## Volume per atom and density of states near the Fermi level for a set of crystals of space group P3m1

The following 17 crystals of space group P3m1 were calculated with LDA, using SIESTA. For each crystal the table shows the volume per atom and density of states near the Fermi level. With LDA, calculated volumes are usually a little smaller than measured, and the densities correspondingly a little too high. Keep in mind that these calculations say nothing about whether each crystal can be made. Some of them are known only from calculations.

| crystal | volume per atom (Å³) | DOS within 0.2 eV of the Fermi level (states/eV per atom) |
|---|---|---|
| GaB2AsN2 | 10.172 | 0.0 |
| In3AsPN | 22.491 | 0.1 |
| SiSn | 26.535 | 0.2 |
| TiSeS | 19.027 | 0.3 |
| Ga2Au2TeSe3 | 25.746 | 0.4 |
| Al2CuGeSe5 | 19.561 | 0.4 |
| TaMoSe2S2 | 18.879 | 0.4 |
| SnTeSe | 26.847 | 0.5 |
| CdSiGe2Te5 | 25.804 | 0.5 |
| Sn2Te3Se | 28.878 | 0.5 |
| NbMoTe2Se2 | 22.899 | 0.6 |
| NbMoN | 12.634 | 0.6 |
| HfNbSi | 18.055 | 0.6 |
| ZrWTeS3 | 19.912 | 0.6 |
| TaVCN | 9.711 | 0.6 |
| NbSbI | 25.467 | 0.8 |
| CoNiPt2 | 12.790 | 1.2 |

Sn2Te3Se has the largest volume per atom in the table (28.878 Å³), and TaVCN the smallest (9.711 Å³). For this set of crystals, the density of states near the Fermi level does not follow the volume per atom in any obvious way. Averaged over the 3 crystals that contain tin, the volume per atom is 27.420 Å³. For the remaining crystals the mean is 18.796 Å³. With volumes per atom of 12.634 Å³ and 12.790 Å³, NbMoN and CoNiPt2 are hardly different in this respect. Their densities of states near the Fermi level, 0.6 states/eV per atom and 1.2 states/eV per atom, are clearly apart.